For 18 films with (110) faces, the minimum direct gap, ionisation energy, electron affinity and surface energy listed here come from calculations with PBEsol, carried out in VASP 6.6.1.

```
crystal        crystal structure    film  minimum direct gap (eV)  ionisation energy (eV)  electron affinity (eV)  surface energy (J/m²)
K4NiPtH4(110)             P4/mmm  11.4 Å                    0.320                    2.36                   2.102                    0.2
Ga2AsN(110)                 C2/m   3.4 Å                    0.373                    4.62                   4.250                    0.7
GaCuTe2(110)               I-42d   6.4 Å                    0.537                    4.94                   4.720                    0.4
SnO2(110)                 rutile   6.7 Å                    1.195                    7.79                   6.602                    1.0
HfSnS4(110)                 Imma   5.1 Å                    1.201                    5.99                   4.893                    0.4
CaTe(110)              rock salt  11.1 Å                    1.223                    4.19                   2.969                    0.7
ScAlN2(110)               P4/mmm   8.6 Å                    1.251                    3.65                   2.401                    1.1
BAs(110)             zinc blende  22.0 Å                    1.391                    5.07                   4.881                    1.7
AlAs(110)            zinc blende  12.0 Å                    1.485                    5.36                   4.452                    0.8
Ga3Sb2As(110)             Cmc2_1   4.1 Å                    1.659                    5.30                   3.774                    0.5
CuI(110)             zinc blende   8.4 Å                    1.690                    4.69                   2.997                    0.2
LiGaS2(110)               Pna2_1  10.1 Å                    1.853                    5.23                   3.382                    0.7
GeS2(110)                  I-42d  11.8 Å                    2.037                    6.62                   4.595                    0.6
AlN(110)             zinc blende  10.8 Å                    2.665                    5.64                   3.062                    2.4
NaAgCl2(110)              P4/mmm   8.3 Å                    2.780                    5.04                   3.681                    0.2
TaGaO4(110)             I4_1/amd   9.1 Å                    3.385                    7.62                   4.254                    1.0
NaBr(110)              rock salt  12.6 Å                    3.645                    5.98                   2.331                    0.3
LaTaO4(110)               Cmc2_1   7.6 Å                    3.897                    5.81                   1.916                    1.0
```

BAs(110) and NaAgCl2(110) are almost identical in ionisation energy, at 5.07 eV and 5.04 eV, yet their surface energy differs clearly: 1.7 J/m² against 0.2 J/m². Comparing the ionisation energy with the surface energy reveals no obvious pattern among these crystals.